## Computed change in volume per atom, maximum gap near the Fermi level and distance to the site's neighbours for a set of aluminium-doped crystals

The table lists the change in volume per atom, maximum gap near the Fermi level and distance to the site's neighbours of 14 aluminium-doped crystals, calculated with r2SCAN in VASP 6.6.1.

| crystal | crystal structure | defect | change in volume (%) | max. gap near the Fermi level (eV) | mean distance to neighbours (Å) |
|---|---|---|---|---|---|
| MgPbTeSe | R3m | Al-doped, cell of 28 atoms | -1.702 | 0.727 | 2.97 |
| Mg2Ge | antifluorite | Al-doped, cell of 48 atoms | -0.676 | 0.421 | 2.66 |
| CdAs2 | I4_122 | Al-doped, cell of 24 atoms | -1.144 | 0.406 | 2.58 |
| Si3Ge4Sn3 | Cm | Al-doped, cell of 30 atoms | 0.598 | 0.268 | 2.58 |
| SiSn | R3m | Al-doped, cell of 30 atoms | -1.152 | 0.610 | 2.54 |
| Si5Ge6Sn | P3m1 | Al-doped, cell of 48 atoms | 0.329 | 0.328 | 2.45 |
| SiGe | P6_3mc | Al-doped, cell of 32 atoms | 0.793 | 0.428 | 2.43 |
| Cd4Hg2SeS5 | P3m1 | Al-doped, cell of 36 atoms | -0.487 | 0.777 | 2.37 |
| ZnGa2S4 | I-4 | Al-doped, cell of 35 atoms | 1.667 | 2.783 | 2.28 |
| MgO | rock salt | Al-doped, cell of 54 atoms | 1.099 | 5.468 | 1.98 |
| SiGe5N8 | R-3m | Al-doped, cell of 28 atoms | 0.143 | 2.701 | 1.89 |
| Ge3Sn3N8 | C2 | Al-doped, cell of 28 atoms | 0.324 | 0.854 | 1.87 |
| CsCdF3 | cubic perovskite | Al-doped, cell of 35 atoms | -1.502 | 4.025 | 1.85 |
| MgZnO2 | P3m1 | Al-doped, cell of 36 atoms | 0.110 | 2.391 | 1.80 |

Of all entries, Al-doped MgPbTeSe has the largest distance to the site's neighbours, at 2.97 Å, and Al-doped MgZnO2 the smallest, at 1.80 Å. In general, a larger distance to the site's neighbours goes with a smaller maximum gap near the Fermi level in this table, although the relation does not hold for every pair. Against this tendency, the maximum gap near the Fermi level of Al-doped MgPbTeSe (0.727 eV) is larger than that of Al-doped Si5Ge6Sn (0.328 eV), even though the distance to the site's neighbours of Al-doped MgPbTeSe (2.97 Å) is larger than that of Al-doped Si5Ge6Sn (2.45 Å). Although the distance to the site's neighbours is almost equal for Al-doped Ge3Sn3N8 and Al-doped CsCdF3, at 1.87 Å and 1.85 Å, the maximum gap near the Fermi level differs markedly: 0.854 eV for Al-doped Ge3Sn3N8 against 4.025 eV for Al-doped CsCdF3.